This table holds calculated surface energy, density of states near the Fermi level, work function and mean nearest-neighbour distance for 6 films that contain niobium. The calculations used r2SCAN as implemented in GPAW.

| crystal | crystal structure | film | surface energy (J/m²) | DOS within 0.2 eV of the Fermi level (states/eV per atom) | work function (eV) | mean nearest-neighbour distance (Å) |
|---|---|---|---|---|---|---|
| NbW(010) | Cmmm | 11.3 Å | 2.8 | 0.785 | 4.660 | 2.75 |
| TaNb2Al9(001) | Immm | 11.5 Å | 2.1 | 0.394 | 4.369 | 2.70 |
| NbSi2(0001) | P6_222 | 11.0 Å | 2.4 | 0.716 | 4.056 | 2.58 |
| NbS(11-20) | WC type | 9.8 Å | 1.3 | 0.715 | 4.128 | 2.50 |
| NbP(11-20) | WC type | 9.9 Å | 2.5 | 0.506 | 4.026 | 2.50 |
| TaNbC(11-20) | P3m1 | 4.7 Å | 3.4 | 0.791 | 3.464 | 2.09 |

TaNbC(11-20) sits at the bottom in mean nearest-neighbour distance with 2.09 Å. NbW(010) sits at the top with 2.75 Å. Where the mean nearest-neighbour distance is larger, the work function is usually larger too. NbSi2(0001) has a larger mean nearest-neighbour distance than NbS(11-20) (2.58 Å against 2.50 Å). Its work function is nevertheless smaller: 4.056 eV against 4.128 eV.